# Comparison of point defects in crystals that contain copper by calculated distance to the site's neighbours, density of states near the Fermi level and change in volume per atom

The table reports distance to the site's neighbours, density of states near the Fermi level and change in volume per atom for 7 point defects in crystals that contain copper. These values were not measured but calculated, with PBEsol in the unnamed plane-wave code.

| crystal | crystal structure | defect | mean distance to neighbours (Å) | DOS within 0.4 eV of the Fermi level (states/eV per atom) | change in volume (%) |
|---|---|---|---|---|---|
| Cu3AsS4 | I-42m | Si-doped, cell of 32 atoms | 2.163 | 0.33 | -1.221 |
| HfCu2P2 | P-3m1 | Ta-doped, cell of 30 atoms | 2.597 | 0.22 | -0.856 |
| KCu4S3 | P4/mmm | Ba-doped, cell of 32 atoms | 3.522 | 0.42 | -0.611 |
| CaCuO2 | P4/mmm | N-doped, cell of 32 atoms | 1.853 | 0.32 | 0.357 |
| Ba2CuO3 | Immm | 6.67% N | 1.863 | 0.23 | 0.379 |
| Cu | fcc | Ge-doped, cell of 27 atoms | 2.548 | 0.32 | 1.106 |
| Al2Cu | I4/mcm | 25% Cd | 2.695 | 0.31 | 7.874 |

- A clear correlation between distance to the site's neighbours and density of states near the Fermi level is not found in the present data.
- Values of the distance to the site's neighbours range from 1.853 Å for N-doped CaCuO2 to 3.522 Å for Ba-doped KCu4S3.
- Nearly matching distances to the site's neighbours (2.597 Å and 2.548 Å) are found for Ta-doped HfCu2P2 and Ge-doped Cu, yet their densities of states near the Fermi level of 0.22 states/eV per atom and 0.32 states/eV per atom are clearly distinct.